The following table gives calculated values of mean nearest-neighbour distance, minimum direct gap and ionisation energy for 9 films with (001) faces. All values were obtained with PBEsol in the unnamed plane-wave code.

```
crystal        crystal structure    film  mean nearest-neighbour distance (Å)  minimum direct gap (eV)  ionisation energy (eV)
ZrSiO4(001)               I4_1/a   7.8 Å                                1.734                    4.217                     7.4
LiAlO2(001)             P4_12_12   7.8 Å                                1.756                    3.786                     6.3
Ge2SnO6(001)                C2/c   7.9 Å                                1.813                    1.169                     7.2
KAgSiO3(001)                C2/c   7.5 Å                                1.871                    2.345                     5.2
BaMoO4(001)               I4_1/a   9.5 Å                                1.924                    3.941                     7.0
YGaO3(001)                  C2/m  18.1 Å                                1.929                    1.670                     6.7
Na3SbSe4(001)              I-43m  18.5 Å                                2.694                    1.032                     5.6
Li9Bi2Sb(001)               Immm  21.0 Å                                2.783                    0.647                     3.9
NaSb(001)                 P2_1/c  11.0 Å                                3.022                    0.946                     3.5
```

The mean nearest-neighbour distance ranges from 1.734 Å for ZrSiO4(001) to 3.022 Å for NaSb(001). As a rule, though with some exceptions, the crystals with a larger minimum direct gap are those with a smaller mean nearest-neighbour distance. BaMoO4(001) departs from this tendency. Its minimum direct gap is larger than that of Ge2SnO6(001) (3.941 eV against 1.169 eV), yet its mean nearest-neighbour distance is larger (1.924 Å against 1.813 Å).